**Table of maximum atomic spin moment and defect formation energy for silicon vacancies in crystals that contain silicon**

The calculations used PBEsol as implemented in Quantum ESPRESSO. They were carried out for 9 silicon vacancies in crystals that contain silicon. The table gives the resulting maximum atomic spin moment and defect formation energy.

| crystal | crystal structure | defect | max. spin moment of an atom (μB) | defect formation energy (eV) |
|---|---|---|---|---|
| SiGeO4 | P2_1 | Si vacancy, cell of 23 atoms | 0.770 | 15.37 |
| Si3Ge3N8 | Pm | Si vacancy (site 2 of 3), cell of 27 atoms | 0.669 | 11.75 |
| SiO2 | C2 | Si vacancy (site 1 of 2), cell of 35 atoms | 0.436 | 5.26 |
| Ge2SiN4 | I-42d | Si vacancy, cell of 27 atoms | 0.488 | 10.76 |
| MgSiN2 | I-42d | Si vacancy, cell of 31 atoms | 0.504 | 11.82 |
| VNiSi | half-Heusler | Si vacancy, cell of 23 atoms | 0.654 | 3.10 |
| TiSiO4 | F-43m | Si vacancy, cell of 23 atoms | 0.714 | 16.89 |
| ZnSiO3 | C2/m | Si vacancy, cell of 29 atoms | 0.800 | 12.26 |
| ZrHfSi2O8 | I-4m2 | Si vacancy (site 2 of 2), cell of 35 atoms | 0.782 | 15.40 |

Where the maximum atomic spin moment is larger, the defect formation energy is mostly higher too. The Si vacancy in ZnSiO3 and the Si vacancy in TiSiO4 go against this tendency. The Si vacancy in ZnSiO3 has the larger maximum atomic spin moment, 0.800 μB against 0.714 μB. Yet its defect formation energy is lower, 12.26 eV against 16.89 eV. The Si vacancy in ZnSiO3 has the largest maximum atomic spin moment of the table, 0.800 μB. The Si vacancy in SiO2 has the smallest, 0.436 μB.